### Crystals that contain aluminium compared by formation energy, mean nearest-neighbour distance and density

This table covers 17 crystals that contain aluminium and gives formation energy, mean nearest-neighbour distance and density for each. The values come from PET-OMat-S calculations run in UPET 0.3.1.

| crystal | structure | formation energy (eV/atom) | mean nearest-neighbour distance (Å) | density (g/cm³) |
|---|---|---|---|---|
| AlCd7 | P4/mmm | 0.0599 | 3.11 | 7.630 |
| AlCuAg | Pmmm | 0.2321 | 2.61 | 6.012 |
| AlIn2SbN2 | Pm | -0.1020 | 2.17 | 5.684 |
| Al8CoNi4Rh | P2/m | -0.6688 | 2.44 | 5.396 |
| La3AlB | Pm-3m | -0.0212 | 2.86 | 5.111 |
| AlGaIn2Sb4 | I-4 | -0.1218 | 2.74 | 5.094 |
| AlGa5Sb4As2 | Cm | -0.1936 | 2.58 | 5.028 |
| AlGaIn2As4 | P3m1 | -0.2881 | 2.55 | 4.884 |
| Al7InN8 | P4/mmm | -0.9856 | 2.00 | 4.722 |
| Al2In2SbAs3 | R3m | -0.2553 | 2.57 | 4.678 |
| AlSbAsP | Pmn2_1 | -0.0845 | 2.52 | 4.068 |
| CrAl8Mo | C2/m | -0.1635 | 2.66 | 4.019 |
| Al2SbAs2P | Cm | -0.1858 | 2.45 | 3.809 |
| Sc2AlN3 | R3 | -1.6024 | 2.01 | 3.484 |
| Al6Ni | I4/mmm | -0.1727 | 2.68 | 3.457 |
| AlB5N6 | P31m | -1.1428 | 1.60 | 3.435 |
| Al4As2PN | Cm | -0.5673 | 2.17 | 3.323 |

The formation energy ranges from -1.6024 eV/atom for Sc2AlN3 to 0.2321 eV/atom for AlCuAg. Where the formation energy is higher, the mean nearest-neighbour distance is mostly larger too. AlIn2SbN2 breaks the tendency. With -0.1020 eV/atom, its formation energy is higher than the -0.2553 eV/atom of Al2In2SbAs3. Its mean nearest-neighbour distance of 2.17 Å is smaller than the 2.57 Å of Al2In2SbAs3. The crystals that contain nitrogen, 5 of them, have a mean formation energy of -0.8800 eV/atom. For those that do not, it is -0.1553 eV/atom.